## Point defects in crystals that contain niobium: distance to the site's neighbours and density of states near the Fermi level

I calculated the distance to the site's neighbours and density of states near the Fermi level of 12 point defects in crystals that contain niobium with PBE+D3(BJ), using the unnamed code, and collected the results in the table below.

```
crystal     crystal structure                      defect  mean distance to neighbours (Å)  DOS within 0.4 eV of the Fermi level (states/eV per atom)
NbWSe2S2                 P3m1                    12.5% Bi                            3.022                                                       0.30
NbSnSeS3                 P3m1   W-doped, cell of 24 atoms                            2.491                                                       0.32
NbMo3Se8                P-6m2  Sc-doped, cell of 48 atoms                            2.619                                                       0.21
NbMoSe2S2               P-6m2                    12.5% Cl                            2.457                                                       0.33
HfNbSnS6                 P3m1  Zr-doped, cell of 36 atoms                            2.542                                                       0.25
TaNbTe2S2               P-6m2                    12.5% Br                            2.646                                                       0.66
NbMoS4                  P-6m2  Ta-doped, cell of 24 atoms                            2.446                                                       0.35
NbSn2Se2S4               P3m1  Sb-doped, cell of 36 atoms                            2.927                                                       0.33
NbMoSeS3                 P3m1   P-doped, cell of 24 atoms                            2.431                                                       0.46
NbSeS                      Pm                    8.33% Bi                            2.801                                                       0.56
NbWTe2Se2               P-6m2                    12.5% Sb                            2.906                                                       0.44
NbWO4                   P-6m2  Bi-doped, cell of 24 atoms                            2.584                                                       0.07
```

The density of states near the Fermi level and the distance to the site's neighbours do not follow each other in any clear way here. The mean density of states near the Fermi level comes to 0.40 states/eV per atom over the 9 crystals that contain sulfur, and to 0.24 states/eV per atom over all others. The density of states near the Fermi level ranges from 0.07 states/eV per atom for Bi-doped NbWO4 up to 0.66 states/eV per atom for TaNbTe2S2 with 12.5% Br.